This table gives the lattice parameter a and density of 13 crystals of the NiAs type that contain tellurium. The values come from PBE calculations run in VASP.

```
crystal	a (Å)	density (g/cm³)
GeTe	4.19	5.99
ScTe	4.13	5.56
PdTe	4.21	8.82
LaTe	4.45	6.36
PbTe	4.57	7.73
CoTe	3.91	8.84
NiTe	4.03	8.32
BeTe	3.85	5.86
CaTe	4.47	4.20
TiTe	3.68	6.82
FeTe	4.13	8.15
MgTe	4.23	4.73
PtTe	4.28	12.02
```

The largest value of the lattice parameter a is 4.57 Å, for PbTe. The smallest is 3.68 Å, for TiTe. No clear link between the density and the lattice parameter a appears in these data. In the series BeTe 3.85 Å, MgTe 4.23 Å, CaTe 4.47 Å, only one element changes, moving down its group. The lattice parameter a increases every time.